### Calculated net spin moment per atom, surface energy and work function for films that contain cerium

The following 12 films that contain cerium were calculated with PBE in GPAW, and the table reports their net spin moment per atom, surface energy and work function.

```
crystal,crystal structure,film,net moment per atom (μB),surface energy (J/m²),work function (eV)
LaCeAl2Si2(010),Imm2,4.3 Å,0.247,1.17,3.07
CeFeNiSi(001),Cmcm,4.0 Å,0.061,1.54,3.85
CeAsS(100),P4/nmm,3.9 Å,0.222,0.66,4.24
CeFeSi(100),P4/nmm,6.1 Å,0.008,1.41,3.18
CeCu2SiGe(100),I4mm,4.1 Å,0.162,1.40,3.86
CeAl2Ga2(100),I4/mmm,4.2 Å,0.208,1.02,4.16
CeB6(111),Pm-3m,4.8 Å,0.092,1.66,3.92
CePtSi2(001),Cmcm,8.5 Å,0.034,1.20,3.93
LaCeTeO2(100),I4mm,4.1 Å,0.200,0.63,2.25
CeCuAgGe2(100),I-4m2,4.2 Å,0.141,1.08,3.79
CeRuPO(100),P4/nmm,4.0 Å,0.156,1.37,4.10
Ce2TeO2(101),I4/mmm,3.9 Å,0.400,0.68,1.84
```

Taken as a whole, the entries with a larger net spin moment per atom show a lower surface energy in most cases. One departure concerns LaCeAl2Si2(010) and LaCeTeO2(100). The net spin moment per atom is 0.247 μB for LaCeAl2Si2(010) and 0.200 μB for LaCeTeO2(100), while the surface energy is 1.17 J/m² and 0.63 J/m² respectively, so the surface energy of LaCeAl2Si2(010) is higher despite the larger net spin moment per atom.

Likewise, CeCu2SiGe(100) has a larger net spin moment per atom than CePtSi2(001) (0.162 μB and 0.034 μB, respectively), but a higher surface energy (1.40 J/m² and 1.20 J/m²). Of the crystals in the table, 3 contain oxygen. Their mean net spin moment per atom is 0.252 μB, while that of the rest is 0.131 μB.